### Crystals of space group P1 that contain phosphorus, lattice parameter c and mean nearest-neighbour distance

This table holds the calculated lattice parameter c and mean nearest-neighbour distance of 7 crystals of space group P1 that contain phosphorus. The calculations were done in Quantum ESPRESSO at the PBE level.

\begin{tabular}{lrr}
\hline
crystal & c (Å) & mean nearest-neighbour distance (Å) \\
\hline
Ga6AsP4N & 6.59 & 2.22 \\
Al7SbAs3P3 & 9.01 & 2.43 \\
Al7Sb2As2P3 & 9.12 & 2.45 \\
Al7Sb3AsP3 & 9.23 & 2.46 \\
Al2In4As5P & 7.33 & 2.51 \\
TaNbP2 & 7.47 & 2.54 \\
CsCrAsPTe7 & 7.86 & 2.71 \\
\hline
\end{tabular}

Of all crystals here, Ga6AsP4N comes out with the smallest lattice parameter c, 6.59 Å. At the other end is Al7Sb3AsP3, with 9.23 Å. If you sort the crystals by mean nearest-neighbour distance, the lattice parameter c does not rise or fall in any clear pattern. The mean lattice parameter c is 9.12 Å for the 3 crystals that contain antimony and 7.31 Å for all others. A calculation of this kind doesn't tell us whether a crystal can be made. Some of the crystals listed here exist only on paper.